Mean nearest-neighbour distance, minimum direct gap and effective electron mass, calculated with LDA in Quantum ESPRESSO 7.5, for 8 crystals of space group I-4. Values are below. Mean atomic mass here is a formula value, not an output of the runs.

```
crystal	mean nearest-neighbour distance (Å)	minimum direct gap (eV)	electron mass (mₑ)	mean atomic mass (u)
In2CdTe4	2.782	0.7	0.1	121.8
YInAg2Te4	2.758	1.1	0.2	116.2
In2CdS4	2.459	1.3	0.2	67.2
Ga2CdS4	2.299	2.1	0.2	54.3
Al2CdS4	2.283	2.9	0.3	42.1
AlPSe4	2.248	1.5	0.5	62.3
Zr2SiGeO8	1.777	4.3	1.6	34.3
HfSi5N8	1.743	3.5	0.9	30.8
```

Crystals with a higher mean atomic mass mostly have a smaller minimum direct gap. Not without exceptions. Compare Zr2SiGeO8 and HfSi5N8. Zr2SiGeO8 has the higher mean atomic mass, 34.3 u against 30.8 u. But its minimum direct gap is larger, 4.3 eV against 3.5 eV. For minimum direct gap, Zr2SiGeO8 is at the top with 4.3 eV and In2CdTe4 at the bottom with 0.7 eV.